Crystals that contain cadmium: band gaps

The values in the table come from WC calculations in GPAW and give the band gaps of 10 crystals that contain cadmium. For the structures, we rely on a prior relaxation with PBEsol. The mean atomic mass is given by the formula and is not a calculated result.

```
crystal      structure  band gap (eV)  mean atomic mass (u)
K6ZnCdH10        I-42m           3.48                    23
ZnCdMo2O8           P2           2.05                    41
ZnBe2Cd3Te6         P1           1.33                    99
Mg3Zn4CdO8          Pm           0.86                    36
Cd6SeS5           P3m1           0.63                    76
MgZnCd2O4           Pm           0.48                    47
CdSnS2            R-3m           0.20                    74
CdPt7            Fm-3m           0.00                   185
Cd4Ni            Im-3m           0.00                   102
TlCdSbS            R3m           0.00                   118
```

Of the crystals in the table, 5 contain zinc. Their mean band gap is 1.64 eV, that of the others 0.17 eV. Crystals with a larger band gap tend to have a lower mean atomic mass, though the relation is not strict. An exception is ZnBe2Cd3Te6: its band gap of 1.33 eV is larger than that of MgZnCd2O4 (0.48 eV), while its mean atomic mass of 99 u is higher than that of MgZnCd2O4 (47 u).